### Phosphorus-doped crystals: distance to the site's neighbours and change in volume per atom

This table covers 11 phosphorus-doped crystals. Their distance to the site's neighbours and change in volume per atom were calculated with MACE-MPA-0 using MACE.

```
crystal	crystal structure	defect	mean distance to neighbours (Å)	change in volume (%)
GeO2	Pbcn	P-doped, cell of 24 atoms	2.099	14.8
MgAl2O4	Cmcm	P-doped, cell of 70 atoms	2.228	3.0
BaTi2As2O	P4/mmm	P-doped, cell of 24 atoms	2.272	3.6
SrTiO3	P4/mmm	P-doped, +1% biaxial strain in the (001) plane, cell of 30 atoms	2.282	4.6
Zn2Cd3Se2S3	Cm	P-doped, cell of 30 atoms	2.372	0.3
GaInAsN	P3m1	P-doped, cell of 32 atoms	2.448	-0.7
InN	wurtzite	P-doped, cell of 36 atoms	2.461	2.5
GeSn	R3m	P-doped, cell of 30 atoms	2.496	-0.3
CaZrS3	Pnma	P-doped, cell of 40 atoms	2.555	-0.5
KYS2	R-3m	P-doped, cell of 52 atoms	2.746	0.6
PbS	I4/mmm	P-doped, −0.5% biaxial strain in the (001) plane, cell of 32 atoms	2.921	-0.1
```

- In most cases, a crystal whose distance to the site's neighbours is larger has a smaller change in volume per atom.
- Against the trend, P-doped KYS2 combines a larger distance to the site's neighbours than P-doped GaInAsN (2.746 Å versus 2.448 Å) with a larger change in volume per atom (0.6 % versus −0.7 %).
- In this set the distance to the site's neighbours is largest for P-doped PbS (2.921 Å) and smallest for P-doped GeO2 (2.099 Å).
- Averaged over the 4 crystals that contain oxygen, the distance to the site's neighbours is 2.220 Å, against 2.571 Å for the rest.